Calculated mean nearest-neighbour distance and surface energy for films that contain arsenic

Below you will find 8 films that contain arsenic. Their mean nearest-neighbour distance and surface energy were calculated with PET-MAD-S 1.6+D3(BJ), and UPET 0.3.1 was the program used.

| crystal | crystal structure | film | mean nearest-neighbour distance (Å) | surface energy (J/m²) |
|---|---|---|---|---|
| Al2In2AsN3(010) | Cm | 5.3 Å | 1.98 | 1.2 |
| Al5SbAs3P(11-20) | R3m | 8.2 Å | 2.42 | 0.9 |
| Ga2AsP(11-20) | P3m1 | 7.8 Å | 2.35 | 0.8 |
| In5SbAs4(100) | I-4m2 | 6.6 Å | 2.65 | 0.7 |
| CaCd2As2(11-20) | P-3m1 | 4.4 Å | 2.70 | 0.9 |
| BaGa2As2(010) | P2_1/c | 10.1 Å | 2.57 | 1.0 |
| Al4GaAs5(100) | I-4 | 4.5 Å | 2.56 | 1.6 |
| NbAs(110) | I4_1md | 4.9 Å | 2.58 | 2.1 |

A first guess might be that surface energy and mean nearest-neighbour distance go together, but in this table they show no clear relation. A quick scan shows that the surface energy ranges from 0.7 J/m² for In5SbAs4(100) up to 2.1 J/m² for NbAs(110).